Crystals of space group Cmmm that contain molybdenum: Poisson's ratio, minimum optical phonon frequency and transverse speed of sound

The table lists the Poisson's ratio, minimum optical phonon frequency and transverse speed of sound of 8 crystals of space group Cmmm that contain molybdenum, all calculated with EAM in LAMMPS 22 Jul 2025.

```
crystal  Poisson's ratio  min. optical phonon at Γ (cm⁻¹)  transverse speed of sound (km/s)
TiMo7               0.30                             53.2                              3.37
TiMo3               0.30                            102.5                              3.29
WMo                 0.29                            150.4                              3.09
TiTaMo4             0.31                            119.3                              3.07
TaWMo4              0.31                            133.3                              3.01
TaW4Mo3             0.30                             48.0                              2.88
TaMo                0.32                            120.9                              2.59
Ta5Mo               0.34                             69.7                              2.16
```

The minimum optical phonon frequency ranges from 48.0 cm⁻¹ for TaW4Mo3 up to 150.4 cm⁻¹ for WMo. Knowing the Poisson's ratio of one of these crystals tells us little about its minimum optical phonon frequency.